Films that contain zinc: calculated electron affinity, ionisation energy, mean nearest-neighbour distance and minimum direct gap

We calculated the electron affinity, ionisation energy, mean nearest-neighbour distance and minimum direct gap of 12 films that contain zinc with PBEsol, using GPAW 26.7.0, and collect the results in the table below.

```
crystal	crystal structure	film	electron affinity (eV)	ionisation energy (eV)	mean nearest-neighbour distance (Å)	minimum direct gap (eV)
ZnSnO3(0001)	R-3	9.4 Å	4.83	6.96	1.974	2.1
ZnCd2SeS2(010)	Imm2	18.2 Å	4.44	5.72	2.397	1.3
ZnHgS2(11-20)	P3m1	5.9 Å	4.15	6.00	2.323	1.8
ZnCd2S3(100)	C2	6.0 Å	4.03	5.95	2.337	1.9
ZnP2(100)	Pna2_1	9.2 Å	3.75	5.01	2.225	1.6
Zn2CdS3(110)	Cmc2_1	5.8 Å	3.70	6.05	2.298	2.4
Zn2SeS(010)	Cm	7.8 Å	3.60	5.96	2.306	2.4
ZnPbPF(100)	P4/nmm	7.9 Å	3.55	4.71	2.341	1.2
Zn3TeS2(10-10)	–	10 Å, Te at the surface	3.53	4.36	2.338	0.8
ZnCdTeSe(11-20)	R3m	4.3 Å	3.47	5.56	2.473	2.1
ZnCd2Te3(100)	I-4m2	4.5 Å	3.32	5.30	2.652	2.0
K4ZnAsP(11-20)	R3m	5.6 Å	1.51	2.11	2.742	0.6
```

A larger electron affinity is, for most of the crystals, accompanied by a smaller mean nearest-neighbour distance. Comparing ZnCd2SeS2(010) and Zn2SeS(010) shows a deviation from this behaviour, since ZnCd2SeS2(010) combines a larger electron affinity (4.44 eV against 3.60 eV) with a mean nearest-neighbour distance that is larger (2.397 Å against 2.306 Å). The largest mean nearest-neighbour distance in the table belongs to K4ZnAsP(11-20) (2.742 Å) and the smallest mean nearest-neighbour distance to ZnSnO3(0001) (1.974 Å).